The following table gives the elastic constant C12, minimum direct gap and Poisson's ratio of 15 crystals that contain mercury, as calculated with PBEsol in VASP.

```
crystal             C12 (GPa)  minimum direct gap (eV)  Poisson's ratio
Be3HgSeS3 (P3m1)         47.4                      1.1           0.2737
MgHg2SeS2 (I-4m2)        36.9                      0.2           0.3719
Cd3HgSe2S2 (P3m1)        48.2                      0.2           0.3703
HgF2 (fluorite)          77.4                      0.8           0.4251
Cd3HgS4 (P-43m)          55.6                      0.6           0.3744
Cd5HgTe6 (P3m1)          35.0                      0.3           0.3512
K2HgO2 (I4/mmm)          18.0                      2.2           0.2895
Li2HgSiTe4 (I-42m)       29.0                      0.8           0.3528
K4HgP2 (R-3m)            10.6                      1.1           0.2859
Mg2HgTe2Se (I-4m2)       27.5                      0.7           0.3539
HfCu2HgS4 (I-42m)        72.4                      0.8           0.4075
SrHgO2 (R-3m)            34.2                      2.9           0.3929
MgHgS2 (P-4m2)           38.8                      1.1           0.3700
Zn2HgTe3 (P6_3mc)        35.5                      0.3           0.3196
Na2HgO2 (I4/mmm)         18.9                      1.8           0.2928
```

Of the crystals in the table, HgF2 had the highest Poisson's ratio, at 0.4251, and Be3HgSeS3 the lowest, at 0.2737. In most cases, a higher elastic constant C12 was accompanied by a higher Poisson's ratio. An exception to this tendency was Be3HgSeS3: its elastic constant C12 was higher than that of Mg2HgTe2Se (47.4 GPa against 27.5 GPa), yet its Poisson's ratio was lower (0.2737 against 0.3539). With values of elastic constant C12 of 47.4 GPa and 48.2 GPa, Be3HgSeS3 and Cd3HgSe2S2 were almost alike in this respect, yet their Poisson's ratio was clearly different: 0.2737 for Be3HgSeS3 and 0.3703 for Cd3HgSe2S2.